# Films with (11-20) faces that contain nitrogen: mean nearest-neighbour distance and surface energy

The table lists mean nearest-neighbour distance and surface energy for 10 films with (11-20) faces that contain nitrogen, calculated with PET-OMAD-S in UPET.

| crystal | crystal structure | film | mean nearest-neighbour distance (Å) | surface energy (J/m²) |
|---|---|---|---|---|
| In2SbN(11-20) | R3m | 7.8 Å | 2.3178 | 0.2 |
| In4As3N(11-20) | R3m | 6.1 Å | 2.4355 | 0.5 |
| ZnGeN2(11-20) | R3m | 4.8 Å | 1.8243 | 1.4 |
| MoN(11-20) | WC type | 10.0 Å | 2.1115 | 2.1 |
| HfVN2(11-20) | P-6m2 | 5.9 Å | 1.9896 | 2.3 |
| BN(11-20) | wurtzite | 12.7 Å | 1.5197 | 2.5 |
| TaNbN2(11-20) | P-6m2 | 6.0 Å | 2.0701 | 2.5 |
| Sc3InN4(11-20) | R-3m | 4.9 Å | 2.1601 | 2.7 |
| TaNbN(11-20) | P3m1 | 7.7 Å | 2.0796 | 2.8 |
| Hf2CN(11-20) | R-3m | 6.4 Å | 2.1175 | 3.2 |

No crystal here exceeds the mean nearest-neighbour distance of In4As3N(11-20), which is 2.4355 Å, and none falls below that of BN(11-20), which is 1.5197 Å. For these crystals, the mean nearest-neighbour distance and the surface energy show no evident connection.